Films that contain copper: work function and mean nearest-neighbour distance

This section reports work function and mean nearest-neighbour distance of 8 films that contain copper, computed with r2SCAN in VASP.

| crystal | crystal structure | film | work function (eV) | mean nearest-neighbour distance (Å) |
|---|---|---|---|---|
| MgCuSb(110) | half-Heusler | 10.9 Å | 4.01 | 2.614 |
| SrCu2Sb2(100) | P4/nmm | 9.0 Å | 4.08 | 2.728 |
| AlCu(11-20) | WC type | 4.1 Å | 4.45 | 2.447 |
| BaCu2As2(101) | I4/mmm | 11.8 Å | 4.49 | 2.573 |
| Cu2Pt(100) | I4/mmm | 6.9 Å | 4.55 | 2.477 |
| Al4Cu(110) | I4/mmm | 6.0 Å | 4.55 | 2.651 |
| ZnCuTeS(11-20) | R3m | 5.7 Å | 5.44 | 2.308 |
| CuO(101) | P4_2/mmc | 12.6 Å | 5.48 | 1.888 |

SrCu2Sb2(100) has the largest mean nearest-neighbour distance in this set (2.728 Å). The smallest value is that of CuO(101) (1.888 Å). There is a tendency for the work function to be smaller in crystals whose mean nearest-neighbour distance is larger, with some exceptions. Al4Cu(110) and AlCu(11-20) do not follow this tendency. Al4Cu(110) has the larger mean nearest-neighbour distance (2.651 Å against 2.447 Å), but its work function (4.55 eV) is larger than that of AlCu(11-20) (4.45 eV).